For 10 point defects in crystals that contain tungsten, we calculated the maximum gap near the Fermi level, distance to the site's neighbours and change in volume per atom with PBE+D3(BJ) in VASP 6.6.1, and the results are gathered in the table below.

| crystal | crystal structure | defect | max. gap near the Fermi level (eV) | mean distance to neighbours (Å) | change in volume (%) |
|---|---|---|---|---|---|
| WMoSe4 | P-6m2 | S-doped, cell of 24 atoms | 0.78 | 2.40 | −0.72 |
| W3MoSe8 | Pmm2 | S-doped, cell of 24 atoms | 0.80 | 2.41 | −0.72 |
| WMo2Se3S3 | Cm | 11.1% P | 0.61 | 2.43 | −1.11 |
| WMoS4 | P-6m2 | 25% Sc, −0.5% biaxial strain in the (0001) plane | 0.57 | 2.46 | −0.60 |
| WMoO4 | P-6m2 | 25% Cl | 0.26 | 2.52 | 11.93 |
| WSe2 | P6_3/mmc | As-doped, cell of 24 atoms | 0.64 | 2.53 | −0.81 |
| WMo3S8 | Pmm2 | In-doped, cell of 24 atoms | 0.27 | 2.54 | 3.53 |
| W2Se3S | C2/m | 16.7% Cl | 0.32 | 2.54 | −0.79 |
| WSeS | P-3m1 | I-doped, cell of 24 atoms | 0.34 | 2.78 | 1.70 |
| W4Te3Se5 | P3m1 | Bi-doped, cell of 36 atoms | 0.48 | 2.86 | 1.09 |

Among these crystals, WMoO4 with 25% Cl has the largest change in volume per atom, at 11.93 %, and WMo2Se3S3 with 11.1% P the smallest change in volume per atom, at −1.11 %. There is a general tendency for the maximum gap near the Fermi level to be smaller in crystals whose change in volume per atom is larger.

Not every pair follows this. Although S-doped W3MoSe8 has a larger change in volume per atom than WMo2Se3S3 with 11.1% P (−0.72 % against −1.11 %), its maximum gap near the Fermi level is larger (0.80 eV against 0.61 eV). We see the same kind of departure when comparing WMoS4 with 25% Sc with W2Se3S with 16.7% Cl. Here WMoS4 with 25% Sc has the larger change in volume per atom, −0.60 % as opposed to −0.79 %, and yet its maximum gap near the Fermi level (0.57 eV) is larger than that of W2Se3S with 16.7% Cl (0.32 eV).